Single layers: minimum direct gap and mean nearest-neighbour distance

This table contains calculated values of minimum direct gap and mean nearest-neighbour distance for 10 single layers. The calculations used revPBE+D3(BJ) and were carried out in CP2K 2026.2.

| crystal | minimum direct gap (eV) | mean nearest-neighbour distance (Å) |
|---|---|---|
| GeSnSe2S2 | 0.47 | 2.532 |
| BrO3 | 0.75 | 1.733 |
| Zn2GeP2Cl2 | 1.17 | 2.288 |
| Bi2Se3 | 1.37 | 2.898 |
| Bi4Te3Se3 | 1.40 | 2.954 |
| Bi4Te3S3 | 1.44 | 2.871 |
| GaN | 2.51 | 1.861 |
| CdI2 | 2.73 | 3.006 |
| SnPbO2 | 2.83 | 2.305 |
| AlN | 3.96 | 1.794 |

The values of mean nearest-neighbour distance and minimum direct gap in the table are not related in a clear way. The largest mean nearest-neighbour distance in the table belongs to CdI2 (3.006 Å), the smallest to BrO3 (1.733 Å). The mean nearest-neighbour distance is almost equal for Zn2GeP2Cl2 (2.288 Å) and SnPbO2 (2.305 Å). The minimum direct gap, however, differs clearly: 1.17 eV against 2.83 eV.